# Density of states near the Fermi level and substitution energy of phosphorus-doped crystals

VASP calculations with r2SCAN provided the density of states near the Fermi level and substitution energy of the 19 phosphorus-doped crystals in the table.

<table>
<tr><th>crystal</th><th>crystal structure</th><th>defect</th><th>DOS within 0.4 eV of the Fermi level (states/eV per atom)</th><th>substitution energy (eV)</th></tr>
<tr><td>BaRuO3</td><td>P6_3/mmc</td><td>P-doped, cell of 30 atoms</td><td>0.594</td><td>4.44</td></tr>
<tr><td>Hf5Te4</td><td>I4/m</td><td>P-doped, cell of 27 atoms</td><td>0.579</td><td>−0.54</td></tr>
<tr><td>InAs</td><td>rock salt</td><td>P-doped, cell of 32 atoms</td><td>0.525</td><td>0.15</td></tr>
<tr><td>YSe</td><td>rock salt</td><td>P-doped, cell of 32 atoms</td><td>0.486</td><td>−0.31</td></tr>
<tr><td>W2MoN3</td><td>R32</td><td>P-doped, cell of 24 atoms</td><td>0.481</td><td>0.94</td></tr>
<tr><td>RuO3</td><td>P6_322</td><td>P-doped, cell of 24 atoms</td><td>0.478</td><td>−2.94</td></tr>
<tr><td>Rh3Pb2S2</td><td>R-3m</td><td>P-doped, cell of 28 atoms</td><td>0.447</td><td>0.47</td></tr>
<tr><td>HfTi4N5</td><td>R-3m</td><td>P-doped, cell of 40 atoms</td><td>0.392</td><td>3.84</td></tr>
<tr><td>Nb2C</td><td>Pnma</td><td>P-doped, cell of 24 atoms</td><td>0.379</td><td>1.00</td></tr>
<tr><td>CoPtO2</td><td>R-3m</td><td>P-doped, cell of 28 atoms</td><td>0.347</td><td>3.68</td></tr>
<tr><td>TiNbC2</td><td>R-3m</td><td>P-doped, cell of 28 atoms</td><td>0.322</td><td>1.33</td></tr>
<tr><td>Cu3SbSe4</td><td>I-42m</td><td>P-doped, cell of 32 atoms</td><td>0.285</td><td>0.47</td></tr>
<tr><td>WB2</td><td>P6_3/mmc</td><td>P-doped, cell of 48 atoms</td><td>0.278</td><td>4.73</td></tr>
<tr><td>Ta4N5</td><td>I4/m</td><td>P-doped, cell of 36 atoms</td><td>0.212</td><td>3.45</td></tr>
<tr><td>PdAs2</td><td>Pa-3</td><td>P-doped, cell of 24 atoms</td><td>0.204</td><td>0.01</td></tr>
<tr><td>SiGeSn2</td><td>P3m1</td><td>P-doped, cell of 32 atoms</td><td>0.160</td><td>0.03</td></tr>
<tr><td>WB3</td><td>R-3m</td><td>P-doped, cell of 32 atoms</td><td>0.150</td><td>2.67</td></tr>
<tr><td>Si3C</td><td>R-3m</td><td>P-doped, cell of 32 atoms</td><td>0.144</td><td>−0.51</td></tr>
<tr><td>GeSn</td><td>Imm2</td><td>P-doped, cell of 30 atoms</td><td>0.130</td><td>0.39</td></tr>
</table>

In this table the density of states near the Fermi level and the substitution energy show no clear relation. P-doped WB2 has the highest substitution energy in the table, 4.73 eV. The lowest value, −2.94 eV, belongs to P-doped RuO3. The density of states near the Fermi level of P-doped W2MoN3 (0.481 states/eV per atom) is close to that of P-doped RuO3 (0.478 states/eV per atom). Their substitution energy, however, differs clearly, at 0.94 eV and −2.94 eV.